For 17 crystals that contain germanium I calculated the band gap and estimated Vickers hardness with PBE, using the unnamed code. The results are in the table.

```
crystal,structure,band gap (eV),estimated Vickers hardness (GPa)
Si14Ge4SnC,P1,0.4,9.1
Si3Ge2SnN8,Pm,2.4,12.0
GeSnC6,P-42m,0.8,25.1
Si9Ge5,R3m,0.4,8.7
Si5GeN8,Pm,3.9,16.8
Si6GeSn2C3,Cm,0.0,10.5
SiGe,zinc blende,0.6,8.5
Si4GeSn,P3m1,0.2,7.4
Ge3C5,P-43m,1.1,26.6
SiGe3Sn2N8,R-3m,1.5,18.9
GeSn2N4,I-42d,0.3,7.7
Ge7Sn,P-43m,0.0,5.8
SiGe7,P3m1,0.0,6.9
Ge7C,P-43m,0.0,7.4
Si5GeC4,I-4,0.9,21.0
Ge3N4,Fd-3m,1.9,23.8
Si2Ge3SnN8,R-3m,1.3,25.4
```

There was a general tendency for a higher estimated Vickers hardness to go with a larger band gap. GeSnC6 and Si3Ge2SnN8 did not fit this. The estimated Vickers hardness of GeSnC6 was higher (25.1 GPa against 12.0 GPa), but its band gap was smaller, 0.8 eV against 2.4 eV. In terms of estimated Vickers hardness, Ge3C5 was at the top with 26.6 GPa and Ge7Sn at the bottom with 5.8 GPa.